# Point defects in crystals that contain tantalum: density of states near the Fermi level and distance to the site's neighbours

This table gives density of states near the Fermi level and distance to the site's neighbours for 9 point defects in crystals that contain tantalum. They were computed in VASP at the PBE level.

| crystal | crystal structure | defect | DOS within 0.4 eV of the Fermi level (states/eV per atom) | mean distance to neighbours (Å) |
|---|---|---|---|---|
| TaN | P6_3/mmc | 6.25% S | 0.26 | 2.3773 |
| Ta3NbSi4C8 | P3m1 | 25% Sb | 0.27 | 2.4759 |
| HfTaAlC | P-3m1 | N-doped, cell of 32 atoms | 0.33 | 2.2050 |
| TaMoN2 | P-3m1 | 25% C | 0.33 | 2.2133 |
| Ta4NbC5 | R-3m | 8.33% W | 0.35 | 2.2287 |
| TaC | zinc blende | N-doped, cell of 32 atoms | 0.37 | 2.0812 |
| TaNbC2 | P-6m2 | 12.5% P | 0.40 | 2.4343 |
| TaNbC | P3m1 | 25% Hf | 0.43 | 2.2652 |
| Ta | bcc | 6.25% Mo | 1.25 | 2.8295 |

No clear connection between the density of states near the Fermi level and the distance to the site's neighbours appears in these data. Ta with 6.25% Mo has the highest density of states near the Fermi level, 1.25 states/eV per atom, while TaN with 6.25% S has the lowest, 0.26 states/eV per atom.